# Films with (110) faces that contain silver compared by surface energy, mean nearest-neighbour distance and density of states near the Fermi level

The following table gives calculated surface energy, mean nearest-neighbour distance and density of states near the Fermi level for 12 films with (110) faces that contain silver. The calculations used PBEsol and were carried out in VASP.

| crystal | crystal structure | film | surface energy (J/m²) | mean nearest-neighbour distance (Å) | DOS within 0.2 eV of the Fermi level (states/eV per atom) |
|---|---|---|---|---|---|
| CoCuAg2(110) | P4mm | 3.8 Å | 1.40 | 2.4538 | 0.63 |
| CoAg(110) | P4/nmm | 3.9 Å | 1.70 | 2.4446 | 0.93 |
| TiAg(110) | P4/nmm | 6.1 Å | 1.82 | 2.7674 | 1.26 |
| NiCu2Ag(110) | P4mm | 5.7 Å | 1.69 | 2.4454 | 0.79 |
| YAg(110) | CsCl type | 7.6 Å | 1.14 | 3.0251 | 0.97 |
| Zn2AgAu(110) | Heusler | 8.8 Å | 0.98 | 2.6611 | 0.30 |
| CdAg(110) | CsCl type | 9.4 Å | 0.86 | 2.8802 | 0.32 |
| Al3Cu2Ag(110) | P2/m | 7.1 Å | 0.85 | 2.4540 | 0.27 |
| Ti2ZnAg(110) | P4/mmm | 8.0 Å | 1.74 | 2.7138 | 1.02 |
| Al2CoAg(110) | P4/mmm | 6.0 Å | 1.67 | 2.5156 | 0.71 |
| Al2NiAgRu(110) | I4mm | 4.2 Å | 1.95 | 2.4460 | 0.84 |
| AgW4(110) | I4/mmm | 4.6 Å | 2.44 | 2.5204 | 0.97 |

Sorting by surface energy and by density of states near the Fermi level gives broadly similar orders, since crystals with a higher surface energy tend to have a higher density of states near the Fermi level. When NiCu2Ag(110) and YAg(110) are compared, the tendency is reversed: NiCu2Ag(110) has the higher surface energy, 1.69 J/m² against 1.14 J/m², yet its density of states near the Fermi level is lower, 0.79 states/eV per atom against 0.97 states/eV per atom. Of the crystals listed, TiAg(110) has the highest density of states near the Fermi level (1.26 states/eV per atom) and Al3Cu2Ag(110) has the lowest density of states near the Fermi level (0.27 states/eV per atom).